Each of the 18 crystals of space group P-43m in the table was calculated with r2SCAN using VASP 6.6.1, and the columns give their volume per atom and maximum zone-centre phonon frequency without LO shift.

```
crystal,volume per atom (Å³),"max. phonon at Γ, no LO shift (cm⁻¹)"
SiC7,6.85,1250.1
GaAl3N4,10.66,724.9
Si5C3,12.52,688.1
ScIn3N4,15.36,615.7
GaIn3N4,14.50,611.4
LaSc3N4,16.19,589.5
Au4SO,20.59,536.6
Si3As4,21.60,432.0
NbAg3S4,27.61,390.3
In4AsP3,26.39,314.9
In4As3P,27.77,297.1
Ga3InAs4,24.13,249.7
Ga4BiAs3,24.88,243.7
Cu4ICl3,21.14,221.8
Lu3YNi4Sb4,20.44,214.2
Ga3InSb4,30.40,209.3
Cd4Te3Se,33.60,162.4
In7Au4Pd,22.92,157.4
```

The volume per atom and the maximum zone-centre phonon frequency without LO shift run roughly against each other: a larger volume per atom usually comes with a lower maximum zone-centre phonon frequency without LO shift. NbAg3S4 and Lu3YNi4Sb4 go against this trend. NbAg3S4 has the larger volume per atom of the two (27.61 Å³ against 20.44 Å³), yet its maximum zone-centre phonon frequency without LO shift, 390.3 cm⁻¹, is higher than that of Lu3YNi4Sb4, 214.2 cm⁻¹. The highest maximum zone-centre phonon frequency without LO shift in the table belongs to SiC7 (1250.1 cm⁻¹), the lowest to In7Au4Pd (157.4 cm⁻¹).